Overview of the calculated lattice parameter a and lattice parameter b of crystals of space group Fmm2 that contain phosphorus

For 12 crystals of space group Fmm2 that contain phosphorus, the lattice parameter a and lattice parameter b were calculated with PET-MAD-S 1.6. The calculations were performed with UPET 0.3.1, and the results are collected in the table. Unlike the other columns, the mean atomic mass is not obtained from the calculations but from the formula of each crystal.

```
crystal       a (Å)  mean atomic mass (u)   b (Å)
K2Na2Pb2P3N  8.5129                 64.55  9.0382
Ga2In2Sb3P   8.6517                 95.67  8.7524
GaIn3Sb2P2   8.5415                 89.96  8.6615
AlIn3Sb2P2   8.5658                 84.61  8.6603
K2Na2Pb2PN3  8.2944                 61.16  8.3828
Al3InSb2P2   8.2960                 62.65  8.3754
Ga3InSb2P2   8.2585                 78.68  8.3571
Ga2In2SbP3   8.1788                 72.97  8.2766
Al2Ga2As3P   7.9631                 56.14  7.9574
Sc3AlGa4P8   7.9143                 43.03  7.9073
ScAl3Ga4P8   7.8041                 40.79  7.8129
Al2Ga2AsP3   7.8073                 45.16  7.8056
```

In general, a larger lattice parameter a is accompanied by a larger lattice parameter b. One deviation from the trend is found when AlIn3Sb2P2 is compared with K2Na2Pb2P3N: with a larger lattice parameter a (8.5658 Å against 8.5129 Å), AlIn3Sb2P2 nevertheless has a lattice parameter b that is smaller (8.6603 Å against 9.0382 Å). The lattice parameter b is largest for K2Na2Pb2P3N (9.0382 Å) and smallest for Al2Ga2AsP3 (7.8056 Å). Among the crystals in the table, 6 contain aluminium. Their mean lattice parameter b is 8.0865 Å, while that of the others is 8.5781 Å.